For 13 sheets that contain bromine we calculated the electron affinity, band gap and ionisation energy with LDA, using GPAW. The results are collected in the table below. Prior to these calculations, all structures were relaxed with rev-vdW-DF2.

```
crystal,form,electron affinity (eV),band gap (eV),ionisation energy (eV)
InBr,single layer,2.903,2.40,5.30
CdPbBr4,2 layers,4.115,2.73,6.84
AlTlBr4,2 layers,4.222,2.47,6.70
Al2InTlBr8,2 layers,4.227,2.20,6.43
PbBr2,"parallel, Br over a deeper Br",4.387,2.41,6.80
SnPbBr4,single layer,4.620,2.13,6.75
GePbPBr,single layer,4.785,0.68,5.47
MnZnBr4,2 layers,4.918,1.09,6.01
CrBr3,single layer,4.962,1.34,6.31
GaSBr,2 layers,5.299,1.29,6.59
CrSBr,2 layers,5.640,0.16,5.80
CrGaS2Br2,2 layers,5.743,0.22,5.97
MoBr2O2,single layer,5.877,0.92,6.79
```

A larger electron affinity is, on the whole, accompanied by a smaller band gap. GaSBr and GePbPBr depart from this pattern: with 5.299 eV against 4.785 eV, GaSBr has the larger electron affinity, yet its band gap of 1.29 eV is larger than the 0.68 eV found for GePbPBr. The 3 crystals that contain sulfur have a mean electron affinity of 5.561 eV, compared with 4.502 eV for the remainder. MoBr2O2 shows the largest electron affinity (5.877 eV) and InBr the smallest (2.903 eV).